## Crystals of space group P-43m that contain oxygen and their calculated lattice parameter a and effective electron mass

For 9 crystals of space group P-43m that contain oxygen we calculated the lattice parameter a and effective electron mass with PBEsol, using Quantum ESPRESSO 7.5, and the results are collected in the table below.

```
crystal   a (Å)  electron mass (mₑ)
Zr3HfO8   5.083               1.175
Na3Li5O4  5.008               0.498
MgZn3O4   4.553               0.206
Cu4SO     4.529               0.166
Na5Li3O4  5.263               0.404
Zr3GeO8   5.043               2.053
Na7LiO4   5.448               0.342
Mg3CdO4   4.691               0.279
CaZn3O4   4.692               0.249
```

- The lattice parameter a tends to follow the effective electron mass, being larger for most crystals whose effective electron mass is larger.
- Zr3GeO8 and Na7LiO4 go against this tendency: with an effective electron mass of 2.053 mₑ, Zr3GeO8 exceeds Na7LiO4 (0.342 mₑ) in this respect, yet its lattice parameter a, 5.043 Å, is smaller than that of Na7LiO4, 5.448 Å.
- The mean lattice parameter a is 5.240 Å among the 3 crystals that contain sodium and 4.765 Å among those that do not.